### Width of the top valence band, density, band gap and shortest interatomic distance across a set of crystals of two elements

For this exercise we calculated the width of the top valence band, density, band gap and shortest interatomic distance of 6 crystals of two elements with PBE+D3(BJ), using the unnamed code, and collected the results in the table.

```
crystal               top valence band width (eV)  density (g/cm³)  band gap (eV)  shortest distance (Å)
LaI3 (Cmcm)                                  0.88              5.7            1.8                  3.181
GeS (GeS type)                               1.40              4.1            1.2                  2.462
Bi2Se3 (tetradymite)                         1.43              7.7            0.2                  2.863
Bi2Te3 (tetradymite)                         1.60              7.9            0.3                  3.068
HfS2 (CdI2 type)                             2.10              6.2            0.8                  2.541
GaSe (R3m)                                   2.31              5.1            0.8                  2.444
```

The band gap is largest for LaI3, at 1.8 eV, and smallest for Bi2Se3, at 0.2 eV. Compare the band gap with the density: where the first is larger, the second is usually lower. The tendency does not hold for LaI3 and GeS. The band gap of LaI3 is larger, 1.8 eV against 1.2 eV, but its density, 5.7 g/cm³, is higher than that of GeS, 4.1 g/cm³.